Maximum gap near the Fermi level, maximum shift of a host atom and outward shift of the neighbours were calculated for 7 point defects in crystals that contain titanium with PBEsol in Quantum ESPRESSO and are collected below.

<table>
<tr><th>crystal</th><th>crystal structure</th><th>defect</th><th>max. gap near the Fermi level (eV)</th><th>max. shift of a host atom (Å)</th><th>mean outward shift of neighbours (Å)</th></tr>
<tr><td>HfTiO4</td><td>C2/m</td><td>Hf-on-Ti antisite, cell of 36 atoms</td><td>2.9</td><td>0.11</td><td>0.084</td></tr>
<tr><td>TiCoAs</td><td>half-Heusler</td><td>Ti vacancy, cell of 23 atoms</td><td>0.6</td><td>0.04</td><td>-0.042</td></tr>
<tr><td>CaTi2PbO6</td><td>P4mm</td><td>Pb-on-Ca antisite, cell of 40 atoms</td><td>1.9</td><td>0.15</td><td>0.008</td></tr>
<tr><td>TiGeO4</td><td>Cmmm</td><td>Ge-on-Ti antisite, cell of 24 atoms</td><td>1.5</td><td>0.04</td><td>-0.031</td></tr>
<tr><td>ZrTiO4</td><td>Pnc2</td><td>Zr-on-Ti antisite, cell of 24 atoms</td><td>3.2</td><td>0.17</td><td>0.129</td></tr>
<tr><td>SrTiO3</td><td>cubic perovskite</td><td>Sr vacancy, cell of 34 atoms</td><td>1.9</td><td>0.09</td><td>0.079</td></tr>
<tr><td>TiSn3S8</td><td>R-3m</td><td>Sn vacancy, cell of 23 atoms</td><td>0.8</td><td>0.87</td><td>-0.169</td></tr>
</table>

In most rows a larger outward shift of the neighbours goes with a larger maximum gap near the Fermi level. The Ti vacancy in TiCoAs and the Sn vacancy in TiSn3S8 go against the trend. Outward shift of the neighbours: -0.042 Å and -0.169 Å. Maximum gap near the Fermi level: 0.6 eV and 0.8 eV, so the maximum gap near the Fermi level of the Ti vacancy in TiCoAs is smaller. Of all entries, the Zr-on-Ti antisite in ZrTiO4 has the largest maximum gap near the Fermi level and the Ti vacancy in TiCoAs the smallest (3.2 eV and 0.6 eV).